## A look at density and lattice parameter a in crystals of space group P4/mbm that contain silicon

For 6 crystals of space group P4/mbm that contain silicon, the density and lattice parameter a shown below come from calculations with SevenNet-0, run in SevenNet 0.13.0. Of all the numbers in the table, only the mean atomic mass is fixed by the formula instead of calculated.

| crystal | mean atomic mass (u) | density (g/cm³) | a (Å) |
|---|---|---|---|
| Hf3Si2 | 118.33 | 10.820 | 7.03 |
| La3Si2 | 94.58 | 5.608 | 7.91 |
| Ti2WSi2 | 67.15 | 7.427 | 6.61 |
| Ti2TaSi2 | 66.57 | 7.190 | 6.68 |
| Ti2VSi2 | 40.57 | 4.628 | 6.47 |
| Sc2AlSi2 | 34.61 | 3.300 | 6.57 |

La3Si2 tops the list for lattice parameter a with 7.91 Å, while Ti2VSi2 comes last with 6.47 Å. Where the lattice parameter a is larger, the mean atomic mass is mostly higher too. The tendency has exceptions, among them La3Si2 and Hf3Si2. Although the lattice parameter a of La3Si2 is larger, at 7.91 Å against 7.03 Å, its mean atomic mass is lower: 94.58 u against 118.33 u. For lattice parameter a, the 3 crystals that contain titanium average 6.59 Å, against 7.17 Å for the others.